For 10 crystals that contain tin I calculated the Young's modulus, elastic constant C13 and mean nearest-neighbour distance with PBE+D3(BJ), using CP2K, and collected the results in the table below.

| crystal | structure | Young's modulus (GPa) | C13 (GPa) | mean nearest-neighbour distance (Å) |
|---|---|---|---|---|
| MgSnO3 | R-3 | 193.92 | 71.8 | 2.060 |
| CdSnAs2 | I-42d | 59.13 | 42.6 | 2.647 |
| Sn2P | I4_1/amd | 76.49 | 38.0 | 2.788 |
| Sn3N4 | P6_3/m | 79.04 | 57.6 | 2.045 |
| CdSnAsP | R3m | 54.00 | 27.6 | 2.549 |
| RbSnIBr2 | P4/mmm | 23.02 | 5.1 | 3.174 |
| Sn2SeS3 | P3m1 | 57.64 | 18.1 | 2.629 |
| CdSnBiP | R3m | 31.51 | 17.7 | 2.634 |
| ZnSnO3 | R32 | 143.03 | 92.9 | 2.048 |
| ZnSnN2 | R3m | 152.76 | 63.5 | 2.056 |

As a rough rule, crystals with a higher elastic constant C13 here also tend to have a higher Young's modulus, though not in every case. CdSnAs2 and Sn2P go against the trend. The elastic constant C13 is higher for CdSnAs2 (42.6 GPa versus 38.0 GPa), but the Young's modulus of CdSnAs2 (59.13 GPa) is lower than that of Sn2P (76.49 GPa). In this set, ZnSnO3 has the highest elastic constant C13, 92.9 GPa, and RbSnIBr2 the lowest, 5.1 GPa.